Elastic constant C44, density and elastic constant C12 in a set of crystals of space group F-43m that contain molybdenum

We calculated the elastic constant C44, density and elastic constant C12 of 8 crystals of space group F-43m that contain molybdenum with PET-OMat-S, using UPET. The results are summarized in the table.

| crystal | C44 (GPa) | density (g/cm³) | C12 (GPa) |
|---|---|---|---|
| TiIrWMo | 99.40 | 14.0 | 176.4 |
| NiCuRuMo | 95.01 | 10.0 | 244.5 |
| HfCo4Mo | 87.44 | 11.1 | 130.8 |
| ErNbMo4 | 56.64 | 9.7 | 151.3 |
| TiAlCoMo | 50.84 | 6.7 | 140.8 |
| InMo4Se8 | 35.56 | 6.6 | 50.0 |
| FeMo4S8 | 31.66 | 4.9 | 75.8 |
| MoTeS | 25.22 | 6.2 | 54.9 |

The highest density in the table belongs to TiIrWMo, at 14.0 g/cm³, and the lowest to FeMo4S8, at 4.9 g/cm³. In most cases, a crystal whose density is higher also has a higher elastic constant C44. One exception is HfCo4Mo. Its density of 11.1 g/cm³ is higher than the 10.0 g/cm³ of NiCuRuMo, but its elastic constant C44, 87.44 GPa, is lower than that of NiCuRuMo, 95.01 GPa. The calculations do not settle whether these crystals can all be made, and some are purely hypothetical.